Results for point defects in crystals that contain oxygen: maximum atomic spin moment and maximum gap near the Fermi level

For 16 point defects in crystals that contain oxygen, the maximum atomic spin moment and maximum gap near the Fermi level were computed at the vdW-DF-C09 level in SIESTA and are listed here. We did not relax the structures again. They had been relaxed earlier with PBE.

```json
[
  {"crystal": "Zr3HfO8", "crystal structure": "Amm2", "defect": "6.25% N", "max. spin moment of an atom (μB)": 0.61, "max. gap near the Fermi level (eV)": 2.79},
  {"crystal": "Li2TaNbO6", "crystal structure": "R3", "defect": "Ta vacancy, cell of 39 atoms", "max. spin moment of an atom (μB)": 1.00, "max. gap near the Fermi level (eV)": 2.11},
  {"crystal": "MgH2SeO5", "crystal structure": "C2/c", "defect": "Mg-on-Se antisite, cell of 36 atoms", "max. spin moment of an atom (μB)": 0.92, "max. gap near the Fermi level (eV)": 2.13},
  {"crystal": "Zr2HfSiO8", "crystal structure": "Cmmm", "defect": "V-doped, cell of 48 atoms", "max. spin moment of an atom (μB)": 1.00, "max. gap near the Fermi level (eV)": 0.67},
  {"crystal": "YTaO4", "crystal structure": "P2/c", "defect": "Ta vacancy, cell of 23 atoms", "max. spin moment of an atom (μB)": 1.04, "max. gap near the Fermi level (eV)": 2.98},
  {"crystal": "Zr3TiO8", "crystal structure": "I-42m", "defect": "Nb-doped, cell of 48 atoms", "max. spin moment of an atom (μB)": 0.60, "max. gap near the Fermi level (eV)": 3.01},
  {"crystal": "MgZnGa4O8", "crystal structure": "F-43m", "defect": "Ga vacancy, cell of 27 atoms", "max. spin moment of an atom (μB)": 0.47, "max. gap near the Fermi level (eV)": 2.04},
  {"crystal": "Li2ZrWO6", "crystal structure": "R3", "defect": "16.7% N", "max. spin moment of an atom (μB)": 0.69, "max. gap near the Fermi level (eV)": 1.82},
  {"crystal": "MgZnO2", "crystal structure": "Pmn2_1", "defect": "Fe-doped, cell of 32 atoms", "max. spin moment of an atom (μB)": 3.57, "max. gap near the Fermi level (eV)": 1.08},
  {"crystal": "Si2GeO6", "crystal structure": "C2", "defect": "B-doped, cell of 36 atoms", "max. spin moment of an atom (μB)": 0.24, "max. gap near the Fermi level (eV)": 4.06},
  {"crystal": "AlGaIn2O6", "crystal structure": "R3", "defect": "Hg-doped, cell of 40 atoms", "max. spin moment of an atom (μB)": 0.14, "max. gap near the Fermi level (eV)": 1.05},
  {"crystal": "GaInO3", "crystal structure": "R-3", "defect": "Zn-doped, cell of 40 atoms", "max. spin moment of an atom (μB)": 0.11, "max. gap near the Fermi level (eV)": 1.16},
  {"crystal": "ScBO3", "crystal structure": "R-3c", "defect": "Ge-doped, cell of 40 atoms", "max. spin moment of an atom (μB)": 0.40, "max. gap near the Fermi level (eV)": 2.39},
  {"crystal": "LiVNiO4", "crystal structure": "Cmcm", "defect": "Cd-doped, cell of 28 atoms", "max. spin moment of an atom (μB)": 1.44, "max. gap near the Fermi level (eV)": 0.65},
  {"crystal": "Cs3As5O9", "crystal structure": "P31m", "defect": "As vacancy (site 2 of 2), cell of 33 atoms", "max. spin moment of an atom (μB)": 0.56, "max. gap near the Fermi level (eV)": 2.48},
  {"crystal": "ScAl2InO6", "crystal structure": "R3", "defect": "W-doped, cell of 40 atoms", "max. spin moment of an atom (μB)": 2.15, "max. gap near the Fermi level (eV)": 3.12}
]
```

B-doped Si2GeO6 came out with the largest maximum gap near the Fermi level, 4.06 eV, while Cd-doped LiVNiO4 had the smallest maximum gap near the Fermi level, 0.65 eV. In this table, the maximum gap near the Fermi level and the maximum atomic spin moment showed no clear relation to each other.